We report the elastic constant C44, longitudinal speed of sound and density of 15 crystals of three elements. All values were obtained from PBEsol calculations performed with the unnamed code.

```json
[
  {"crystal": "InAgAu2 (P3m1)", "C44 (GPa)": 31, "longitudinal speed of sound (km/s)": 3.15, "density (g/cm³)": 14.04},
  {"crystal": "Pb3SeS2 (I4/mmm)", "C44 (GPa)": 18, "longitudinal speed of sound (km/s)": 3.54, "density (g/cm³)": 7.95},
  {"crystal": "ScGaAu (P6_3mc)", "C44 (GPa)": 48, "longitudinal speed of sound (km/s)": 4.19, "density (g/cm³)": 9.67},
  {"crystal": "SrCa2As2 (P-3m1)", "C44 (GPa)": 32, "longitudinal speed of sound (km/s)": 4.39, "density (g/cm³)": 3.56},
  {"crystal": "CuAg2Rh (P4/mmm)", "C44 (GPa)": 75, "longitudinal speed of sound (km/s)": 4.58, "density (g/cm³)": 10.92},
  {"crystal": "AlCuPt (P3m1)", "C44 (GPa)": 61, "longitudinal speed of sound (km/s)": 4.68, "density (g/cm³)": 11.44},
  {"crystal": "AlCu2Ag (P-3m1)", "C44 (GPa)": 47, "longitudinal speed of sound (km/s)": 4.90, "density (g/cm³)": 7.93},
  {"crystal": "MgHfSi (P6_3/mmc)", "C44 (GPa)": 75, "longitudinal speed of sound (km/s)": 4.96, "density (g/cm³)": 7.37},
  {"crystal": "MnZnGe (P4/nmm)", "C44 (GPa)": 37, "longitudinal speed of sound (km/s)": 5.03, "density (g/cm³)": 7.59},
  {"crystal": "Ge2SeS (R-3m)", "C44 (GPa)": 73, "longitudinal speed of sound (km/s)": 5.10, "density (g/cm³)": 5.26},
  {"crystal": "AlCo2Ag (P4/mmm)", "C44 (GPa)": 121, "longitudinal speed of sound (km/s)": 5.62, "density (g/cm³)": 8.35},
  {"crystal": "CuPtMo6 (Pm-3)", "C44 (GPa)": 83, "longitudinal speed of sound (km/s)": 6.01, "density (g/cm³)": 11.70},
  {"crystal": "Al4Ni3Rh (P4/mmm)", "C44 (GPa)": 123, "longitudinal speed of sound (km/s)": 6.46, "density (g/cm³)": 6.62},
  {"crystal": "YHfN2 (R-3m)", "C44 (GPa)": 180, "longitudinal speed of sound (km/s)": 6.77, "density (g/cm³)": 9.72},
  {"crystal": "Sc2AlN3 (P4/mmm)", "C44 (GPa)": 187, "longitudinal speed of sound (km/s)": 10.25, "density (g/cm³)": 4.25}
]
```

Of all entries, Sc2AlN3 shows the highest elastic constant C44, 187 GPa, whereas the elastic constant C44 of Pb3SeS2, 18 GPa, is the lowest. In general, the elastic constant C44 is higher where the longitudinal speed of sound is higher, although the relation is not strict. A counterexample is given by MnZnGe and CuAg2Rh. With a longitudinal speed of sound of 5.03 km/s, MnZnGe exceeds CuAg2Rh (4.58 km/s) in this respect, but its elastic constant C44, 37 GPa, is lower than the 75 GPa found for CuAg2Rh.